Volume per atom and band gap of crystals of space group R-3m that contain selenium

The table below lists the volume per atom and band gap of 10 crystals of space group R-3m that contain selenium, which I calculated with PW91 in SIESTA. The mean atomic mass in the table is not a calculated result. It follows directly from the chemical formula.

| crystal | mean atomic mass (u) | volume per atom (Å³) | band gap (eV) |
|---|---|---|---|
| Cd2SeS | 83.96 | 22.21 | 0.0 |
| Sn2SeS | 87.11 | 26.92 | 0.0 |
| In2SeN | 80.65 | 19.14 | 0.0 |
| Hg2SeS | 128.05 | 23.18 | 0.0 |
| TlBiSe2 | 142.83 | 31.10 | 0.3 |
| Pb4SeS3 | 125.49 | 28.06 | 0.5 |
| Pb2SeS | 131.36 | 28.94 | 0.6 |
| NaCrSe2 | 58.23 | 21.34 | 0.7 |
| NaBiSe2 | 97.48 | 27.89 | 1.1 |
| Mg6ZnSe7 | 54.57 | 20.94 | 1.2 |

The data show a positive link between volume per atom and mean atomic mass, although some crystals may not follow it. Not every crystal fits. Compared with Hg2SeS, NaBiSe2 has a larger volume per atom (27.89 Å³ versus 23.18 Å³) but a lower mean atomic mass (97.48 u versus 128.05 u). TlBiSe2 has the largest volume per atom in the table, at 31.10 Å³, and In2SeN the smallest volume per atom, at 19.14 Å³.

Volumes from PW91 are usually a little larger than measured, so the densities here are likely slightly low.